Let me start with what is in the table: 17 crystals that contain oxygen and their refractive index and transverse speed of sound, each value from an unnamed-code calculation with PBEsol.

| crystal | long-wavelength refractive index | transverse speed of sound (km/s) |
|---|---|---|
| Ba2ZrSnO6 (P4/mmm) | 2.190 | 3.79 |
| Na2H6SeSO10 (P1) | 1.528 | 2.24 |
| Ba3HfTi2O9 (P-3m1) | 2.433 | 3.98 |
| Ca2Nb2O7 (C2/m) | 1.902 | 2.87 |
| SrTi2PbO6 (Pmm2) | 2.572 | 3.28 |
| Sr2SiO4 (I4/mmm) | 1.961 | 3.97 |
| LuYO3 (Cm) | 2.119 | 2.81 |
| TaGaO4 (C2/m) | 2.068 | 3.08 |
| LuY3O6 (Cm) | 2.129 | 2.67 |
| K2BrClO6 (R3m) | 1.632 | 1.96 |
| Ba4CaO5 (I4/m) | 2.069 | 2.61 |
| CaTi2PbO6 (Pmm2) | 2.377 | 2.61 |
| RbK2Nb3O9 (P3m1) | 2.340 | 2.88 |
| ScGaSiGeO7 (P1) | 1.933 | 3.78 |
| ThSiO4 (I4_1/amd) | 1.944 | 2.98 |
| LiTaNbAgO6 (R3) | 2.485 | 2.76 |
| Y2Au2SO3 (Pm) | 2.537 | 1.72 |

Of all the crystals here, Ba3HfTi2O9 gives the highest transverse speed of sound, 3.98 km/s, and Y2Au2SO3 the lowest transverse speed of sound, 1.72 km/s. There is no obvious connection in this table between the refractive index of a crystal and its transverse speed of sound.